Crystals of space group Imm2, minimum direct gap, mean nearest-neighbour distance and effective hole mass

The numbers in this table are calculated, not measured: minimum direct gap, mean nearest-neighbour distance and effective hole mass for 8 crystals of space group Imm2, from PBE runs in CP2K.

| crystal | minimum direct gap (eV) | mean nearest-neighbour distance (Å) | hole mass (mₑ) |
|---|---|---|---|
| ZrSi2GeO8 | 2.2 | 1.821 | 1.7 |
| BaCaTi2O6 | 2.4 | 2.019 | 1.4 |
| YAl3InN5 | 1.5 | 2.101 | 0.4 |
| ScAlInN3 | 1.8 | 2.141 | 0.5 |
| YScGaN3 | 1.6 | 2.217 | 0.5 |
| Zn7Te2Se2S3 | 0.8 | 2.439 | 0.4 |
| Zn3Cd4S7 | 1.2 | 2.441 | 0.4 |
| SnPb2Te2Se | 0.8 | 3.034 | 0.2 |

The mean nearest-neighbour distance of SnPb2Te2Se is largest in the table at 3.034 Å, while that of ZrSi2GeO8 is smallest at 1.821 Å. Roughly speaking, minimum direct gap runs against mean nearest-neighbour distance: a larger mean nearest-neighbour distance mostly goes with a smaller minimum direct gap. Compare BaCaTi2O6 with ZrSi2GeO8: mean nearest-neighbour distance is 2.019 Å and 1.821 Å, minimum direct gap is 2.4 eV and 2.2 eV. So BaCaTi2O6 has the larger mean nearest-neighbour distance but the larger minimum direct gap.